I calculated the minimum direct gaps for 6 crystals that contain silicon with B3LYP, using VASP, and put the results in the table below. The atomic positions and cells were relaxed with HSE06 first, and the calculations here were run on those structures. The mean atomic mass is taken from the formula, not from any of the calculations.

\begin{tabular}{lrrr}
\hline
crystal & structure & mean atomic mass (u) & minimum direct gap (eV) \\
\hline
MgSiO3 & R-3 & 20.1 & 8.73 \\
ZnSiAs2 & I-42d & 60.8 & 2.28 \\
CdAg2SiSe2S2 & C2 & 72.3 & 2.15 \\
ZnCu2SiTe4 & I-42m & 91.4 & 1.46 \\
MgAg2SiTe4 & I-4 & 97.3 & 2.08 \\
ZnAg2SiTe4 & I-4 & 102.5 & 1.79 \\
\hline
\end{tabular}

The minimum direct gap and the mean atomic mass tend to move in opposite directions here. Where the minimum direct gap is larger, the mean atomic mass is usually lower. MgAg2SiTe4 and ZnCu2SiTe4 go against it. The minimum direct gap of MgAg2SiTe4 is larger than that of ZnCu2SiTe4 (2.08 eV and 1.46 eV), but the mean atomic mass of MgAg2SiTe4 is higher: 97.3 u compared with 91.4 u.